Using VASP with r2SCAN, the mean nearest-neighbour distance, density and formation energy of 10 crystals that contain indium were calculated, and they are listed in the following table.

\begin{tabular}{lrrr}
\hline
crystal & mean nearest-neighbour distance (Å) & density (g/cm³) & formation energy (eV/atom) \\
\hline
In2CdGeBi4 (I-42m) & 2.82 & 7.1 & 0.0306 \\
AlGa2In3Sb6 (P31m) & 2.71 & 5.4 & -0.2071 \\
Ga2In2Sb3P (Amm2) & 2.59 & 5.4 & -0.2158 \\
Sr4Al3InSn4 (P3m1) & 2.98 & 4.8 & -0.5503 \\
Sc2AlGa4InAs8 (Pm) & 2.49 & 4.6 & -0.5636 \\
AlGaIn2N4 (Ama2) & 1.96 & 6.0 & -0.5911 \\
ZnIn4CdS8 (F-43m) & 2.50 & 4.7 & -0.8123 \\
ScAl2InN4 (P4mm) & 2.01 & 5.4 & -1.1305 \\
Hf2InAgO6 (I-42m) & 2.14 & 8.9 & -2.6551 \\
Ba4NbInO8 (C2/m) & 2.22 & 6.3 & -2.9268 \\
\hline
\end{tabular}

The formation energy ranges from -2.9268 eV/atom for Ba4NbInO8 to 0.0306 eV/atom for In2CdGeBi4. Crystals with a higher formation energy mostly have a larger mean nearest-neighbour distance as well. AlGaIn2N4 goes against this tendency: its formation energy is higher than that of Ba4NbInO8 (-0.5911 eV/atom against -2.9268 eV/atom), yet its mean nearest-neighbour distance is smaller (1.96 Å against 2.22 Å).